**Calculated values for crystals of space group P4/mmm, heat capacity at 300 K and Debye temperature**

This memo covers 13 crystals of space group P4/mmm. Their heat capacity at 300 K and Debye temperature come from PBEsol calculations run in VASP 6.6.1 and are given in the table that follows.

```
crystal  isobaric heat capacity at 300 K (J/(K·mol of atoms))  elastic Debye temperature (K)
ZrInN2                                                  21.64                            464
La2PSe                                                  24.37                            301
Rb2BrCl                                                 26.09                            154
LaY                                                     25.74                            196
Sr2TeSe                                                 24.93                            234
Y2CdHg                                                  25.66                            211
La2PTe                                                  24.72                            267
TiAl                                                    23.07                            567
CaPbTe2                                                 25.48                            199
Ca2TeSe                                                 24.56                            285
Sc2SbP                                                  23.75                            379
PdPt                                                    25.58                            279
Ba2TeSe                                                 25.10                            193
```

Sorting by heat capacity at 300 K and by Debye temperature gives broadly opposite orders, since crystals with a higher heat capacity at 300 K tend to have a lower Debye temperature. When Y2CdHg and Ba2TeSe are compared, the tendency is reversed: Y2CdHg has the higher heat capacity at 300 K, 25.66 J/(K·mol of atoms) against 25.10 J/(K·mol of atoms), yet its Debye temperature is higher, 211 K against 193 K. A second exception is PdPt, which has a higher heat capacity at 300 K than Sr2TeSe (25.58 J/(K·mol of atoms) against 24.93 J/(K·mol of atoms)), yet its Debye temperature is higher than that of Sr2TeSe (279 K against 234 K).